Here we collect 14 yttrium-doped crystals that contain oxygen and list their change in volume per atom and distance to the site's neighbours. All values were calculated with MACE-MPA-0, using MACE.

| crystal | crystal structure | defect | change in volume (%) | mean distance to neighbours (Å) |
|---|---|---|---|---|
| ZrHf3O8 | Pmm2 | Y-doped, cell of 24 atoms | 4.071 | 2.2679 |
| HfO2 | P4_2/nmc | Y-doped, +0.75% biaxial strain in the (001) plane, cell of 24 atoms | 1.401 | 2.2745 |
| SrSc2O4 | Cmcm | Y-doped, cell of 42 atoms | -1.378 | 2.3901 |
| SrSiO3 | cubic perovskite | Y-doped, cell of 40 atoms | -0.628 | 2.5457 |
| SrTaNO2 | C2/m | Y-doped, cell of 40 atoms | -0.913 | 2.8242 |
| Sc6TeO12 | R-3 | Y-doped, cell of 38 atoms | 1.651 | 2.2718 |
| HfSnO4 | Cmmm | Y-doped, cell of 24 atoms | 3.231 | 2.2462 |
| MgZn2O3 | Cm | Y-doped, cell of 36 atoms | 3.150 | 2.1677 |
| Zr2HfTiO8 | I-42m | Y-doped, cell of 24 atoms | 2.886 | 2.2876 |
| Ba3Hf2SnO9 | P4/mmm | Y-doped, cell of 30 atoms | -0.907 | 2.8594 |
| La2Ti2O7 | Cmc2_1 | Y-doped, cell of 44 atoms | -0.957 | 2.3824 |
| MgO2 | Pa-3 | Y-doped, cell of 48 atoms | 1.969 | 2.2704 |
| Zr3HfO8 | P-4m2 | Y-doped, cell of 48 atoms | 1.365 | 2.2543 |
| ZrO2 | P4_2/nmc | Y-doped, cell of 24 atoms | 2.638 | 2.2782 |

The largest distance to the site's neighbours in the table belongs to Y-doped Ba3Hf2SnO9, at 2.8594 Å, and the smallest to Y-doped MgZn2O3, at 2.1677 Å. In most cases, going to a crystal with a larger change in volume per atom brings a smaller distance to the site's neighbours.

A counterexample is Y-doped Zr2HfTiO8, which has a larger change in volume per atom than Y-doped Zr3HfO8 (2.886 % against 1.365 %) and still a distance to the site's neighbours that is larger (2.2876 Å against 2.2543 Å). Y-doped Ba3Hf2SnO9 and Y-doped SrSc2O4 likewise do not follow the tendency. With -0.907 %, Y-doped Ba3Hf2SnO9 has the larger change in volume per atom (compared with -1.378 % for Y-doped SrSc2O4), but the distance to the site's neighbours of Y-doped Ba3Hf2SnO9 is larger, 2.8594 Å as opposed to 2.3901 Å. Averaged over the 3 crystals that contain strontium, the distance to the site's neighbours is 2.5867 Å, compared with 2.3237 Å for the remaining ones.